I calculated the band gaps of 13 crystals that contain fluorine with PBEsol. The program used was GPAW. The results are collected in the table. The mean atomic mass is not a calculated result. It follows directly from the chemical formula. With PBEsol, calculated band gaps usually come out smaller than measured values.

| crystal | band gap (eV) | mean atomic mass (u) |
|---|---|---|
| GaBSF4 (F-43m) | 0.0 | 26.94 |
| ZrNF (P4_2/mmc) | 0.0 | 41.41 |
| Ti2HF (P-4m2) | 0.0 | 28.93 |
| K2CuF4 (I4/mmm) | 0.0 | 31.10 |
| Rb3MnF6 (I4/mmm) | 1.0 | 42.53 |
| LuSF (R-3m) | 2.2 | 75.34 |
| LiSbBr2F2 (Pmn2_1) | 2.8 | 54.42 |
| MgZn3F8 (Immm) | 4.0 | 31.04 |
| K2ZnF4 (I4/mmm) | 4.3 | 31.37 |
| Na2BrF (P4/mmm) | 4.5 | 36.22 |
| BaMg2F6 (P-3m1) | 5.7 | 33.33 |
| CsRbNa2Be2F8 (P3) | 6.3 | 31.03 |
| Ba2CaF6 (P-3m1) | 6.4 | 47.64 |

In this table, the mean atomic mass and the band gap are not clearly related. K2CuF4 has a mean atomic mass of 31.10 u, and CsRbNa2Be2F8 has 31.03 u. These are nearly the same. Their values of band gap, 0.0 eV and 6.3 eV, are clearly different.